# Films that contain aluminium: electron affinity, ionisation energy and minimum direct gap

The table below lists the electron affinity, ionisation energy and minimum direct gap of 11 films that contain aluminium, all calculated with PBEsol+D3(BJ) in GPAW 26.7.0. The geometries come from an earlier relaxation with PBEsol.

```
crystal          crystal structure                    film  electron affinity (eV)  ionisation energy (eV)  minimum direct gap (eV)
AlN(110)               zinc blende                   7.7 Å                    3.20                     5.5                      2.6
Mg4AlSb(11-20)                R-3m                   4.7 Å                    3.36                     3.8                      0.6
AlAs(11-20)               wurtzite                  10.0 Å                    3.84                     5.4                      1.7
Al2PN(11-20)                   R3m                   6.9 Å                    3.95                     5.3                      1.3
AlAgS2(110)                  I-42d                   8.0 Å                    4.00                     6.0                      2.1
AlGaSbP(11-20)                P3m1                  12.3 Å                    4.06                     4.8                      0.7
AlInAs2(11-20)                 R3m                  10.4 Å                    4.35                     5.1                      1.1
AlGaSbAs(11-20)                R3m                  10.5 Å                    4.37                     4.9                      0.6
AlGaPN(11-20)                 P3m1                   5.2 Å                    4.41                     5.4                      1.3
Al7As5P2(110)                    –  14 Å, P at the surface                    4.69                     5.4                      1.3
AlIn2SbP2(100)                Imm2                   6.3 Å                    4.70                     4.9                      0.6
```

A higher ionisation energy mostly comes with a larger minimum direct gap in this table, though not in every case. Exceptions exist. Take AlGaSbAs(11-20): its ionisation energy, 4.9 eV, is higher than that of AlGaSbP(11-20), 4.8 eV. Yet its minimum direct gap, 0.6 eV, is smaller than that of AlGaSbP(11-20), 0.7 eV. At the top end of the ionisation energy range sits AlAgS2(110) with 6.0 eV, and at the bottom end sits Mg4AlSb(11-20) with 3.8 eV. The 4 crystals that contain antimony have a mean ionisation energy of 4.6 eV. The rest average 5.4 eV.